Minimum direct gap and formation energy of crystals of space group Cm

The table lists the minimum direct gap and formation energy of 14 crystals of space group Cm, calculated with PBE in VASP 6.6.1. The mean atomic mass is not a calculated result. It follows directly from the chemical formula.

```
crystal      minimum direct gap (eV)  formation energy (eV/atom)  mean atomic mass (u)
Sc2HfGeO7                        4.4                       -3.00                    41
Al2SiGeO7                        3.5                       -2.53                    24
HfGeSn2O8                        2.2                       -2.03                    51
VGaSb4O10                        2.2                       -1.64                    48
BeCd3O4                          0.3                       -1.27                    51
YAl3N4                           2.9                       -1.25                    28
Sc3AlInN5                        1.5                       -1.24                    35
ScInN2                           1.5                       -0.77                    47
Zn2CdSe2S                        1.0                       -0.69                    72
CdPbSeS                          1.6                       -0.50                   108
Cd2Pb8Te5S5                      1.0                       -0.42                   134
Al4In3As2P5                      1.1                       -0.42                    54
AlGaSbAs                         0.3                       -0.27                    73
Ge3SnTe3Se                       0.5                       -0.16                   100
```

- The formation energy is highest for Ge3SnTe3Se (-0.16 eV/atom) and lowest for Sc2HfGeO7 (-3.00 eV/atom).
- In most of the table, where the mean atomic mass is higher, the formation energy is higher as well.
- Compare HfGeSn2O8 (mean atomic mass 51 u, formation energy -2.03 eV/atom) with Sc3AlInN5 (mean atomic mass 35 u, formation energy -1.24 eV/atom). The mean atomic mass is higher for HfGeSn2O8, but the formation energy is lower, contrary to the tendency.
- Averaged over the 5 crystals that contain oxygen, the formation energy is -2.09 eV/atom, compared with -0.64 eV/atom for the rest.